The table lists the formation energy, effective hole mass, mean nearest-neighbour distance and bulk modulus of 11 crystals that contain silicon. All values were calculated with r2SCAN in VASP.

```
crystal                formation energy (eV/atom)  hole mass (mₑ)  mean nearest-neighbour distance (Å)  bulk modulus (GPa)
Cd2Si2Sb3As (C2)                            -0.03           0.096                                2.537                  55
Si2CO6 (C2)                                 -2.33           2.784                                1.483                  90
Hf2SiSnO8 (Pmmm)                            -2.97           2.155                                1.954                 240
CdSiSbAs (I2_12_12_1)                       -0.07           0.108                                2.516                  58
Be2SiGeP4 (I-4)                             -0.40           0.286                                2.201                  96
Ga2SiSe (I-42d)                             -0.31           0.205                                2.428                  64
Mg2SiGeP4 (I-4)                             -0.46           0.360                                2.332                  76
Si13Ge (R3)                                  0.00           0.214                                2.356                  96
Ca3SiS (Imma)                               -1.14           0.775                                2.778                  41
SiGeSn2O8 (I-4m2)                           -2.02           2.714                                1.754                 214
Be2SiGeAs2P2 (P1)                           -0.33           0.275                                2.224                  88
```

Crystals with a larger mean nearest-neighbour distance tend to have a lower bulk modulus. Hf2SiSnO8 runs against this tendency when compared with Si2CO6. Its mean nearest-neighbour distance is larger, with 1.954 Å as opposed to 1.483 Å. Its bulk modulus, however, is higher, with 240 GPa as opposed to 90 GPa. Another exception involves Si13Ge and Be2SiGeAs2P2. Here Si13Ge has a larger mean nearest-neighbour distance, 2.356 Å versus 2.224 Å. Its bulk modulus of 96 GPa is still higher than the 88 GPa of Be2SiGeAs2P2. Across the table, the bulk modulus is highest for Hf2SiSnO8 and lowest for Ca3SiS. The two values are 240 GPa and 41 GPa. A mean bulk modulus of 181 GPa is found for the 3 crystals that contain oxygen. The other crystals give a mean of 72 GPa.

The calculations do not establish that all of these crystals can be made. Several exist only as theoretical structures.